Calculated substitution energy, change in volume per atom and maximum gap near the Fermi level of 10 point defects in crystals that contain aluminium. Method PBEsol, program VASP.

| crystal | crystal structure | defect | substitution energy (eV) | change in volume (%) | max. gap near the Fermi level (eV) |
|---|---|---|---|---|---|
| Al4AsP3 | R3m | Sb-doped, cell of 32 atoms | 1.14 | 1.6 | 0.714 |
| GaAlP2 | R3m | Se-doped, +4.5% biaxial strain in the (0001) plane, cell of 28 atoms | 0.29 | -0.4 | 0.784 |
| Al2Ga3InN6 | P3m1 | Cd-doped, cell of 48 atoms | 3.52 | 1.2 | 1.140 |
| AlCuTe2 | I-42d | Mg-doped, cell of 32 atoms | -0.25 | 0.7 | 1.157 |
| GaAlN2 | Pmn2_1 | As-doped, cell of 32 atoms | 3.83 | 4.9 | 2.021 |
| LaAlO3 | R-3c | Mo-doped, cell of 40 atoms | 5.12 | 2.7 | 2.503 |
| ScTa2AlO8 | Imm2 | Nb-doped, cell of 36 atoms | 0.59 | -0.1 | 2.515 |
| LaAl2BiO6 | R32 | Zr-doped, cell of 40 atoms | -3.19 | -0.7 | 3.142 |
| LaYAl2O6 | Imm2 | Sr-doped, cell of 40 atoms | 3.73 | 0.0 | 4.255 |
| ScAlO3 | Pnma | Y-doped, cell of 40 atoms | -0.08 | 1.3 | 4.573 |

Change in volume per atom shows no clear dependence on maximum gap near the Fermi level among these crystals. Defect energies are for neutral defects, with atoms exchanged with the pure elements.